### Table of longitudinal speed of sound, elastic constant C33 and elastic constant C12 for crystals of three elements

Using UPET at the PET-OMAD-S level, we calculated the longitudinal speed of sound, elastic constant C33 and elastic constant C12 of 14 crystals of three elements. The results are tabulated below.

| crystal | structure | longitudinal speed of sound (km/s) | C33 (GPa) | C12 (GPa) |
|---|---|---|---|---|
| WPbS4 | I4_1/a | 3.136 | 48.50 | 35 |
| ZnGa2Te4 | I-4 | 3.241 | 52.72 | 22 |
| GeSnPb4 | P3m1 | 2.449 | 52.99 | 27 |
| MgHfBi2 | R-3m | 2.971 | 79.36 | 33 |
| Ca4Sb2O | I4/mmm | 4.892 | 94.01 | 30 |
| ZnPbSe2 | R-3m | 3.372 | 104.07 | 53 |
| Ga4AsP3 | P-4m2 | 5.433 | 113.46 | 28 |
| MgPb2S3 | P-3m1 | 4.136 | 115.29 | 37 |
| LaSiGe | P6_3/mmc | 4.335 | 115.88 | 72 |
| Au2SnBi | P-6m2 | 2.966 | 136.10 | 70 |
| Ga7AsN6 | R3m | 6.091 | 253.29 | 89 |
| HfTaC2 | R3m | 4.984 | 288.92 | 150 |
| Al2Ru3Mo3 | R32 | 6.220 | 360.60 | 171 |
| Ta2SiC | P4/mmm | 5.302 | 468.37 | 222 |

On the whole, the elastic constant C33 tends to rise with the longitudinal speed of sound. Compare Ca4Sb2O with Au2SnBi: the former has the higher longitudinal speed of sound, at 4.892 km/s against 2.966 km/s, but its elastic constant C33 of 94.01 GPa is lower than the 136.10 GPa of Au2SnBi.